Maximum zone-centre phonon frequency without LO shift, volume per atom, bulk modulus and Poisson's ratio of crystals that contain fluorine

Here are 11 crystals that contain fluorine. We calculated their maximum zone-centre phonon frequency without LO shift, volume per atom, bulk modulus and Poisson's ratio with PET-MAD-S 1.6+D3(BJ), using UPET.

```
crystal         structure  max. phonon at Γ, no LO shift (cm⁻¹)  volume per atom (Å³)  bulk modulus (GPa)  Poisson's ratio
Sc2In2Sb3F3            C2                                410.39                  24.9                40.7           0.3884
BiTeF              P6_3mc                                211.52                  27.1                31.2           0.3523
HfNF         half-Heusler                                571.46                  11.2               234.5           0.3472
HgH4C3NF2             P-1                               3196.22                   9.9                25.8           0.3455
TaBiF8               Cmmm                                697.65                  13.2                54.1           0.3451
SrPbI2F2             R-3m                                241.34                  28.6                21.2           0.3391
La2SeCl2F2           R-3m                                308.20                  22.2                48.4           0.2754
BiSbN2F2             C2/c                                712.49                  14.5                73.5           0.2694
CsRbTiF6             P3m1                                577.87                  16.9                31.5           0.2664
BiAsN2F2             C2/c                                905.75                  15.2                43.5           0.2421
NbGaF8               Cmmm                                747.48                  12.3                41.3           0.1792
```

Now compare the volume per atom with the maximum zone-centre phonon frequency without LO shift. A larger volume per atom mostly comes with a lower maximum zone-centre phonon frequency without LO shift. But look at BiAsN2F2 and HfNF. BiAsN2F2 has the larger volume per atom, 15.2 Å³ against 11.2 Å³. Yet its maximum zone-centre phonon frequency without LO shift is higher: 905.75 cm⁻¹ against 571.46 cm⁻¹.